For 15 point defects in crystals that contain niobium I have computed the change in volume per atom and density of states near the Fermi level with rev-vdW-DF2, using Quantum ESPRESSO. The results are collected in the table below.

```
crystal    crystal structure                      defect  change in volume (%)  DOS within 0.4 eV of the Fermi level (states/eV per atom)
Nb3CrMoN5               P3m1                       20% S                   8.1                                                      0.584
Nb2WMoS8                Pmm2                      25% Bi                   4.0                                                      0.431
NbPt2Se6               P-3m1                      25% Bi                   3.6                                                      0.431
NbSnS4                  P3m1  In-doped, cell of 24 atoms                   3.4                                                      0.246
NbW3SeS7                P3m1                    14.3% Sb                   3.0                                                      0.357
NbMoSe2S2               P3m1   I-doped, cell of 24 atoms                   2.2                                                      0.315
NbWMo2Se8               Pmm2  Sb-doped, cell of 24 atoms                   1.5                                                      0.301
NbWSe4                 P-3m1  Ta-doped, cell of 36 atoms                   0.6                                                      0.518
NbMoSe4                P-6m2  Ta-doped, cell of 24 atoms                   0.1                                                      0.388
NbSnSe2S2               P3m1  Ta-doped, cell of 24 atoms                   0.1                                                      0.368
NbWTe4                 P-6m2  Bi-doped, cell of 24 atoms                  -0.1                                                      0.469
Nb2CS2                  R-3m   P-doped, cell of 35 atoms                  -0.5                                                      0.295
NbWSe3S                 P3m1                    16.7% As                  -0.7                                                      0.610
NbWTe2S2               P-6m2                       25% P                  -1.4                                                      0.680
NbMoTeSe3               P3m1  Fe-doped, cell of 24 atoms                  -1.6                                                      0.285
```

The highest density of states near the Fermi level in the table belongs to NbWTe2S2 with 25% P and the lowest to In-doped NbSnS4. For these crystals, change in volume per atom and density of states near the Fermi level seem to vary independently of one another. I have separated the 7 crystals that contain tungsten from the rest. Their mean density of states near the Fermi level is 0.481 states/eV per atom, against 0.364 states/eV per atom for the others.